Listed are 12 crystals with the rock-salt structure. For each, Poisson's ratio, maximum zone-centre phonon frequency without LO shift, elastic constant C11 and longitudinal speed of sound were calculated with AM05, using VASP.

\begin{tabular}{lrrrr}
\hline
crystal & Poisson's ratio & max. phonon at Γ, no LO shift (cm⁻¹) & C11 (GPa) & longitudinal speed of sound (km/s) \\
\hline
TaC & 0.230 & 565.53 & 785 & 6.7 \\
NbC & 0.234 & 546.43 & 709 & 8.8 \\
TiN & 0.231 & 535.63 & 644 & 10.1 \\
ZrN & 0.247 & 500.54 & 592 & 8.1 \\
TiC & 0.216 & 546.60 & 565 & 10.2 \\
HfC & 0.197 & 453.92 & 559 & 6.3 \\
ZrC & 0.208 & 442.26 & 501 & 8.3 \\
InN & 0.259 & 275.53 & 283 & 6.1 \\
SnS & 0.265 & 37.87 & 152 & 4.5 \\
MgS & 0.215 & 240.84 & 150 & 7.5 \\
PbS & 0.264 & 58.76 & 146 & 3.7 \\
SnSe & 0.253 & 35.06 & 143 & 4.0 \\
\hline
\end{tabular}

Of all entries, TaC has the highest maximum zone-centre phonon frequency without LO shift, at 565.53 cm⁻¹, and SnSe the lowest, at 35.06 cm⁻¹. The data show a general tendency for elastic constant C11 to increase as maximum zone-centre phonon frequency without LO shift increases. One exception: maximum zone-centre phonon frequency without LO shift is 546.60 cm⁻¹ for TiC and 535.63 cm⁻¹ for TiN, while elastic constant C11 is 565 GPa for TiC and 644 GPa for TiN, so the elastic constant C11 of TiC is lower despite its higher maximum zone-centre phonon frequency without LO shift. Mean maximum zone-centre phonon frequency without LO shift: 112.49 cm⁻¹ for the 3 crystals that contain sulfur, 433.50 cm⁻¹ for the rest. For TiC 546.60 cm⁻¹, ZrC 442.26 cm⁻¹, HfC 453.92 cm⁻¹, where only one element changes down its group, maximum zone-centre phonon frequency without LO shift does not move in one direction throughout.